Values of band gap, density and formation energy are given for 10 crystals that contain oxygen. They were obtained from r2SCAN+D3(BJ) calculations run in the unnamed code.

| crystal | band gap (eV) | density (g/cm³) | formation energy (eV/atom) |
|---|---|---|---|
| Ca2ZrTiO6 (I4/m) | 3.4 | 4.35 | −3.52 |
| ZnCu2SnO4 (P4mm) | 0.0 | 5.54 | −0.88 |
| Zn2SiO4 (Pbam) | 3.2 | 5.88 | −2.13 |
| In2CdSiO6 (P-6m2) | 0.0 | 6.18 | −1.74 |
| CeTeO (half-Heusler) | 0.8 | 6.31 | −1.35 |
| Zr3SnO8 (Pm-3m) | 1.1 | 6.61 | −3.19 |
| MgBiSbO6 (P4_2nm) | 0.8 | 7.03 | −1.72 |
| Ba2HfO4 (I4/mmm) | 3.8 | 7.40 | −3.47 |
| Rh2O3 (R-3c) | 1.0 | 8.03 | −0.89 |
| BiBrO (P4/nmm) | 2.6 | 8.04 | −1.37 |

No crystal in the table exceeds BiBrO in density (8.04 g/cm³), and none falls below Ca2ZrTiO6 (4.35 g/cm³). The formation energy does not follow the density in any consistent way here.

Such calculations leave open whether all of these crystals can be made. A part of them exists only on paper.